## A comparison of density of states near the Fermi level and work function across films that contain iridium

Listed below are the density of states near the Fermi level and work function of 8 films that contain iridium, each of them calculated at the PW91 level with SIESTA. Before these calculations were carried out, the crystal structures had been relaxed with a different method, PBEsol.

| crystal | crystal structure | film | DOS within 0.2 eV of the Fermi level (states/eV per atom) | work function (eV) |
|---|---|---|---|---|
| CoNi2IrSi4(010) | – | 12 Å, Ir at the surface | 0.4 | 4.146 |
| IrMo(11-20) | WC type | 5.5 Å | 1.1 | 4.250 |
| IrRu(11-20) | WC type | 8.1 Å | 1.5 | 4.532 |
| NbIrSi(100) | Pnma | 6.4 Å | 0.5 | 4.626 |
| PtIrSiGe(100) | Pmn2_1 | 3.6 Å | 0.5 | 4.729 |
| FeCoIr(0001) | – | 12 Å, Ir at the surface | 1.2 | 5.252 |
| CoIr2(0001) | CdI2 type | 19.1 Å | 1.3 | 5.264 |
| TiIrO4(010) | P2_1/c | 9.2 Å | 0.5 | 6.542 |

The highest density of states near the Fermi level in the table is found for IrRu(11-20), namely 1.5 states/eV per atom, and the lowest for CoNi2IrSi4(010), namely 0.4 states/eV per atom. No clear relation between the density of states near the Fermi level and the work function emerges from these results. The mean density of states near the Fermi level is 0.5 states/eV per atom among the 3 crystals that contain silicon and 1.1 states/eV per atom among those that do not.